Here are 15 crystals of space group P4/mmm that contain molybdenum, with their mean nearest-neighbour distance, electron mean free path at 300 K and basal-plane phonon-limited resistivity at 300 K as calculated with r2SCAN using the unnamed plane-wave code.

```
crystal,mean nearest-neighbour distance (Å),electron mean free path at 300 K (nm),basal-plane phonon-limited resistivity at 300 K (μΩ cm)
Ti2CuMo,2.69,3.09,33
Ti2NiMo,2.66,3.69,27
Ti2GaMo,2.72,5.52,22
HfMoSi4,2.63,10.06,15
Ta3Mo,2.82,4.69,13
Ta5Mo3,2.77,7.27,10
Rh2WMo,2.73,12.54,7
TaMo7,2.74,15.80,7
TiMo7,2.72,14.50,7
VMo7,2.71,13.51,6
Ta2VMo3,2.73,12.07,6
W5Mo3,2.74,16.23,6
NbMo5,2.74,15.13,5
TaW2Mo3,2.74,19.44,5
TaMo2,2.75,19.63,5
```

As a rule, the electron mean free path at 300 K falls as the basal-plane phonon-limited resistivity at 300 K rises in this table. TaMo7 and VMo7 go against this tendency. TaMo7 has the higher basal-plane phonon-limited resistivity at 300 K (7 μΩ cm against 6 μΩ cm), yet its electron mean free path at 300 K is longer than that of VMo7: 15.80 nm compared with 13.51 nm. For basal-plane phonon-limited resistivity at 300 K, the 4 crystals that contain titanium average 22 μΩ cm, against 8 μΩ cm for the others.